Table of density of states near the Fermi level and degree of spin polarisation near the Fermi level for crystals that contain nickel

The following table gives calculated values for 14 crystals that contain nickel: the density of states near the Fermi level and degree of spin polarisation near the Fermi level, obtained with optB88-vdW in VASP. All crystal structures had first been relaxed with PBEsol, and the calculations start from these.

<table>
<tr><th>crystal</th><th>DOS within 0.2 eV of the Fermi level (states/eV per atom)</th><th>degree of spin polarisation (%)</th></tr>
<tr><td>Mn3Co3Ni2N2 (P-4m2)</td><td>0.978</td><td>4.7</td></tr>
<tr><td>MgMn2Ni4Si (R-3m)</td><td>0.662</td><td>24.4</td></tr>
<tr><td>MnFe2Ni2Pt3 (Pmmm)</td><td>0.905</td><td>26.3</td></tr>
<tr><td>LaNi4Cu (P-6m2)</td><td>0.926</td><td>29.6</td></tr>
<tr><td>MnFe2Ni5Pt2 (P4mm)</td><td>1.330</td><td>34.1</td></tr>
<tr><td>MnCoNiPt (Pmmm)</td><td>1.094</td><td>35.0</td></tr>
<tr><td>MnFe2CoNi4 (Pmmm)</td><td>0.908</td><td>38.7</td></tr>
<tr><td>MnFeNi4Pd2 (P4/mmm)</td><td>0.736</td><td>40.3</td></tr>
<tr><td>LaNi4Au (P-6m2)</td><td>0.965</td><td>42.5</td></tr>
<tr><td>FeNi (R-3m)</td><td>1.173</td><td>51.2</td></tr>
<tr><td>Fe2Ni3Pt3 (P4mm)</td><td>0.967</td><td>55.8</td></tr>
<tr><td>CoNi2Pt (P2/m)</td><td>1.339</td><td>68.2</td></tr>
<tr><td>NiPd (C2/m)</td><td>1.523</td><td>70.4</td></tr>
<tr><td>Li2AlNiO4 (C2/m)</td><td>0.252</td><td>100.0</td></tr>
</table>

In this table, the degree of spin polarisation near the Fermi level and the density of states near the Fermi level show no clear relation to each other. With 1.523 states/eV per atom, the density of states near the Fermi level of NiPd is the highest in the table. The density of states near the Fermi level of Li2AlNiO4, 0.252 states/eV per atom, is the lowest.